## Computed minimum direct gaps of crystals that contain oxygen

Here we have 8 crystals that contain oxygen, and the table gives their minimum direct gaps as we calculate them with HSE06 in the unnamed code. Before these calculations, we relax the crystal structures with a different method, LDA. Unlike the other columns, the mean atomic mass follows from the formula rather than from the calculations.

\begin{tabular}{lrrr}
\hline
crystal & structure & minimum direct gap (eV) & mean atomic mass (u) \\
\hline
Ag2O & Pn-3m & 1.28 & 77.25 \\
MgSiO3 & R-3 & 8.54 & 20.08 \\
YScO3 & R-3 & 6.44 & 36.37 \\
CdO & wurtzite & 1.12 & 64.20 \\
ZnO & wurtzite & 2.62 & 40.69 \\
SiGeO4 & P-6m2 & 6.33 & 27.45 \\
CeO2 & rutile & 4.22 & 57.37 \\
MoTeO6 & P4/mbm & 1.45 & 39.94 \\
\hline
\end{tabular}

- Minimum direct gap and mean atomic mass tend to pull in opposite directions here: a larger minimum direct gap usually comes with a lower mean atomic mass.
- Not every pair follows it. CeO2 has a minimum direct gap of 4.22 eV and MoTeO6 one of 1.45 eV, but the mean atomic mass of CeO2 is 57.37 u, which is higher than the 39.94 u of MoTeO6.
- If we scan the minimum direct gap column, MgSiO3 comes out on top and CdO ends up at the bottom.